Point defects in crystals that contain iron: maximum atomic spin moment and density of states near the Fermi level

Below are 13 point defects in crystals that contain iron. For each, the table gives maximum atomic spin moment and density of states near the Fermi level, calculated with AM05 in SIESTA. Structure relaxation was done separately, with PBEsol.

```
crystal	crystal structure	defect	max. spin moment of an atom (μB)	DOS within 0.4 eV of the Fermi level (states/eV per atom)
Fe2CoNi	P4/mmm	16.7% Mn	2.535	1.19
MnFeCo3Ni3	P-4m2	16.7% Cu	2.719	1.16
Fe2Co2Ni7Pt	Pmm2	14.3% Cu	2.842	1.04
Fe5Co4Pd	P4/mmm	25% Ru	2.825	1.03
Fe7CoNi6	P4/mmm	16.7% Cu	2.554	0.98
Hf6Ga2Fe	P-62m	Fe-on-Hf antisite (13-fold site), cell of 27 atoms	2.345	0.97
Fe3Co2Ni	P4/mmm	16.7% Pt	2.942	0.96
FePd3	Cu3Au type	Fe-on-Pd antisite, cell of 32 atoms	3.206	0.94
MnFeNi4Pd2	Pm	25% Pt	3.509	0.87
CrAl2FeCo4	R-3m	25% Cd	2.656	0.82
ZnFe2Ni3	P4/mmm	16.7% Pt	2.679	0.72
FeCoB2	I-4m2	25% Cu	1.152	0.56
KLaTaFeO6	P4mm	O vacancy (site 4 of 4), cell of 29 atoms	3.534	0.28
```

At the top of the range is the O vacancy in KLaTaFeO6, with the largest maximum atomic spin moment: 3.534 μB. At the bottom is FeCoB2 with 25% Cu, with 1.152 μB. Compare maximum atomic spin moment with density of states near the Fermi level. No clear pattern emerges in this table.